# The density, maximum zone-centre phonon frequency without LO shift and minimum direct gap of crystals of space group C2/m from calculation

For 6 crystals of space group C2/m, the table gives the density, maximum zone-centre phonon frequency without LO shift and minimum direct gap as calculated with PBEsol in GPAW.

```
crystal    density (g/cm³)  max. phonon at Γ, no LO shift (cm⁻¹)  minimum direct gap (eV)
Cs3I2Br                4.7                                  74.1                      3.9
RbK5I6                 3.3                                 124.4                      3.9
SrCa3O4                3.9                                 466.8                      3.7
Si                     2.2                                 532.7                      0.4
Na2ZnSnO4              5.3                                 560.3                      1.7
Sr2BiSbO6              6.8                                 655.0                      2.7
```

The crystals with a larger minimum direct gap mostly have a lower maximum zone-centre phonon frequency without LO shift. One exception is Sr2BiSbO6, whose minimum direct gap (2.7 eV) is larger than that of Si (0.4 eV) while its maximum zone-centre phonon frequency without LO shift (655.0 cm⁻¹) is higher than that of Si (532.7 cm⁻¹).